# Densities of states near the Fermi level of crystals of space group P3m1

We start from a table of 16 crystals of space group P3m1. The columns give the densities of states near the Fermi level, which were obtained from r2SCAN calculations run in GPAW. A relaxation with PBE+D3(BJ) provided the crystal structures for these calculations. One column is different: the mean atomic mass is simply taken from the formula of each crystal.

| crystal | mean atomic mass (u) | DOS within 0.2 eV of the Fermi level (states/eV per atom) |
|---|---|---|
| W2SnS6 | 75 | 0.04 |
| Hg2PI | 140 | 0.04 |
| HfWSeS3 | 90 | 0.09 |
| InAuSe2 | 117 | 0.17 |
| Hf2TeS3 | 97 | 0.18 |
| VMoSeS3 | 54 | 0.18 |
| TaMoSeS3 | 75 | 0.41 |
| ReMoTe2S2 | 100 | 0.41 |
| ReSnSeS3 | 80 | 0.41 |
| ReMoTeS3 | 84 | 0.45 |
| NbMoSeS3 | 61 | 0.45 |
| NbWTeS3 | 83 | 0.46 |
| ReMoSe2S2 | 84 | 0.47 |
| TaBiSe2S2 | 102 | 0.68 |
| TaReSe2S2 | 98 | 0.68 |
| Nb2TeS3 | 68 | 0.91 |

Comparing mean atomic mass with density of states near the Fermi level, we find no clear relation between the two in this table. The 3 crystals that contain niobium have a mean density of states near the Fermi level of 0.61 states/eV per atom. For the others, the mean is 0.32 states/eV per atom.